For 8 crystals that contain niobium, the table gives the formation energy and volume per atom as calculated with PBE+D3(BJ). The calculations were run in the unnamed code.

| crystal | formation energy (eV/atom) | volume per atom (Å³) |
|---|---|---|
| NbCl5 (Cmcm) | −0.942 | 25.9 |
| NbPBr (P-6m2) | −0.417 | 19.4 |
| NbSeS (P6_3mc) | −1.011 | 20.1 |
| Nb2WMoS8 (Pmm2) | −1.073 | 18.1 |
| NbCoTe2 (P2_1/c) | −0.372 | 21.2 |
| NbTe2 (Pa-3) | −0.042 | 26.2 |
| NbW3S8 (P6_3/mmc) | −1.015 | 17.6 |
| TiNbSnS6 (Cm) | −0.994 | 19.9 |

Looking down the columns, the crystals with the larger volume per atom usually also have the higher formation energy. This does not hold for NbSeS and NbPBr. Although NbSeS has a larger volume per atom, 20.1 Å³ against 19.4 Å³, its formation energy of −1.011 eV/atom is lower than the −0.417 eV/atom of NbPBr. NbCl5 and NbTe2 have nearly the same volume per atom (25.9 Å³ and 26.2 Å³), but clearly different formation energies: −0.942 eV/atom against −0.042 eV/atom.